Data for crystals that contain cadmium: effective hole mass and formation energy

The following table contains calculated values of the effective hole mass and formation energy for 11 crystals that contain cadmium. The calculations were carried out in VASP 6.6.1 with PBEsol.

```
crystal            hole mass (mₑ)  formation energy (eV/atom)
La2CdNiO6 (R3)              3.829                      -2.169
MgZn4CdO6 (R3)              0.475                      -1.604
Mg5CdSe4S2 (Cm)             0.563                      -1.163
CdPbTe2O6 (Pm)              0.672                      -1.081
Mg3Cd5SeS7 (P3m1)           0.433                      -0.904
Mg3CdH6F2 (Amm2)            0.874                      -0.868
Mg3Zn4Cd2Se9 (Cm)           0.268                      -0.815
MgCd2HgS4 (P1)              0.384                      -0.704
Zn2Cd5S7 (R3m)              0.346                      -0.649
MgZnCd3Te5 (Cm)             0.206                      -0.464
ZnCdTe2 (Cm)                0.188                      -0.381
```

The highest formation energy in the table is found for ZnCdTe2 (-0.381 eV/atom), the lowest for La2CdNiO6 (-2.169 eV/atom). A higher formation energy tends to go with a smaller effective hole mass in this table.

Mg3CdH6F2 and MgZn4CdO6 run against this tendency. Although Mg3CdH6F2 has the higher formation energy (-0.868 eV/atom, compared with -1.604 eV/atom for MgZn4CdO6), its effective hole mass of 0.874 mₑ is larger than the 0.475 mₑ of MgZn4CdO6. Taken together, the 3 crystals that contain oxygen give a mean formation energy of -1.618 eV/atom, the remaining ones a mean of -0.744 eV/atom.